# Worked example: Poisson's ratio, estimated Vickers hardness and transverse speed of sound of crystals of three elements

The table below lists the Poisson's ratio, estimated Vickers hardness and transverse speed of sound of 10 crystals of three elements, all calculated with SevenNet-l3i5 in SevenNet 0.13.0.

```
crystal    structure  Poisson's ratio  estimated Vickers hardness (GPa)  transverse speed of sound (km/s)
AlB2N3          Imm2             0.25                              25.1                              6.99
Ge3Sn3N8        R-3m             0.26                              15.5                              3.89
Al3InN4        P-43m             0.27                              14.2                              4.59
B4SbP3          Amm2             0.29                              14.1                              4.79
Al3SbAs2        P3m1             0.30                               4.0                              2.66
Al3SbAs2        C222             0.31                               4.0                              2.66
Si6GeSn5        P31m             0.27                               4.0                              2.49
Ga3SbAs2        P3m1             0.29                               3.8                              2.21
In3SbAs2        P3m1             0.32                               2.6                              1.80
Ga3In2Sb5         C2             0.28                               2.4                              1.71
```

The Poisson's ratio and the estimated Vickers hardness broadly move in opposite directions: the crystals with a higher Poisson's ratio are, for the most part, those with a lower estimated Vickers hardness. Compare Al3SbAs2 (C222) with Ga3In2Sb5: Al3SbAs2 (C222) has the higher Poisson's ratio, 0.31 as against 0.28, and yet its estimated Vickers hardness (4.0 GPa) is higher than that of Ga3In2Sb5 (2.4 GPa). At one end of the range of Poisson's ratios stands In3SbAs2, with 0.32. At the other end is AlB2N3, with 0.25.